# Calculated effective electron mass, effective hole mass and band gap of crystals of four elements

For 6 crystals of four elements, the table gives the effective electron mass, effective hole mass and band gap as calculated with LDA+U in Quantum ESPRESSO. The crystal structures had been relaxed beforehand with PBEsol. The mean atomic mass requires no calculation of the crystal. It follows from the formula alone.

| crystal | electron mass (mₑ) | hole mass (mₑ) | mean atomic mass (u) | band gap (eV) |
|---|---|---|---|---|
| Be2GaCuS4 (I-42m) | 0.473 | 0.455 | 35 | 2.342 |
| TiSnPb2O6 (P4mm) | 0.399 | 0.668 | 68 | 1.958 |
| ScZnInO4 (R3m) | 0.265 | 0.731 | 41 | 2.016 |
| GaInCu2O4 (P-3m1) | 0.383 | 2.049 | 47 | 0.878 |
| LiZnPO4 (I-4) | 0.534 | 2.746 | 24 | 4.254 |
| ScGaCu2O4 (P-3m1) | 0.439 | 2.816 | 38 | 1.561 |

The mean atomic mass and the effective electron mass mostly move in opposite directions: crystals with a higher mean atomic mass usually show a smaller effective electron mass. Compare TiSnPb2O6 and ScZnInO4: the first has the higher mean atomic mass, 68 u against 41 u, but its effective electron mass is larger, 0.399 mₑ against 0.265 mₑ.